# Values of bulk modulus, Poisson's ratio, formation energy and elastic constant C11 across crystals of space group R-3m

We report the calculated bulk modulus, Poisson's ratio, formation energy and elastic constant C11 of 8 crystals of space group R-3m. All values come from PET-OMAD-S runs in UPET.

| crystal | bulk modulus (GPa) | Poisson's ratio | formation energy (eV/atom) | C11 (GPa) |
|---|---|---|---|---|
| TiMoN2 | 296 | 0.3244 | −1.13 | 441 |
| ZnB12C2 | 198 | 0.1344 | 0.03 | 509 |
| Al4CuPt | 107 | 0.3207 | −0.51 | 165 |
| Sn2NCl | 60 | 0.3530 | −0.05 | 78 |
| SrSi2 | 56 | 0.2137 | −0.37 | 109 |
| ZnPbTe2 | 49 | 0.3392 | −0.25 | 67 |
| CsLaSe2 | 32 | 0.3073 | −1.69 | 51 |
| RbKH2 | 12 | 0.2041 | −0.20 | 24 |

Across these crystals, the Poisson's ratio does not follow the formation energy in any evident way. ZnB12C2 has the highest formation energy in the table at 0.03 eV/atom, while CsLaSe2 has the lowest at −1.69 eV/atom.